# Density of states near the Fermi level, net spin moment per atom and work function of films with (10-10) faces, calculated values

I computed the density of states near the Fermi level, net spin moment per atom and work function for 14 films with (10-10) faces with PBEsol, using VASP 6.6.1, and collect the results in the following table.

| crystal | crystal structure | film | DOS within 0.2 eV of the Fermi level (states/eV per atom) | net moment per atom (μB) | work function (eV) |
|---|---|---|---|---|---|
| NiPt(10-10) | R-3m | 4.6 Å | 1.80 | 0.565 | 5.361 |
| CoRh(10-10) | R-3m | 3.8 Å | 1.61 | 1.298 | 4.832 |
| MnFeTe2(10-10) | P-3m1 | 3.5 Å | 1.05 | 1.502 | 4.564 |
| CoAg(10-10) | NiAs type | 9.2 Å | 1.05 | 0.820 | 4.781 |
| Co(10-10) | hcp | 10.6 Å | 0.89 | 1.639 | 4.837 |
| Al6Co2NiRu3(10-10) | P-3m1 | 3.6 Å | 0.88 | 0.247 | 4.522 |
| Al2Co3Cu3(10-10) | R-3m | 4.7 Å | 0.81 | 0.441 | 4.762 |
| Mn3FeTe4(10-10) | P-3m1 | 3.5 Å | 0.80 | 1.734 | 4.485 |
| TaV3C2(10-10) | – | 10 Å, Ta at the surface | 0.74 | 0.020 | 3.822 |
| MnCrTe2(10-10) | P-3m1 | 7.1 Å | 0.61 | 1.847 | 4.497 |
| MnSe(10-10) | NiAs type | 9.8 Å | 0.59 | 2.025 | 4.781 |
| TiCrSb2(10-10) | P-3m1 | 14.0 Å | 0.58 | 0.615 | 4.769 |
| MnPdGe(10-10) | P-62m | 4.1 Å | 0.57 | 1.332 | 4.470 |
| Nb3MoN4(10-10) | – | 10 Å, Mo at the surface | 0.43 | 0.169 | 3.800 |

In most cases, the crystal with the higher density of states near the Fermi level also has the larger work function. Not every pair follows this. For Al6Co2NiRu3(10-10) the density of states near the Fermi level is 0.88 states/eV per atom and for MnSe(10-10) it is 0.59 states/eV per atom, so Al6Co2NiRu3(10-10) has the higher density of states near the Fermi level, yet the work function of Al6Co2NiRu3(10-10), 4.522 eV, is smaller than that of MnSe(10-10), 4.781 eV. In this table NiPt(10-10) has the largest work function, 5.361 eV, and Nb3MoN4(10-10) the smallest, 3.800 eV.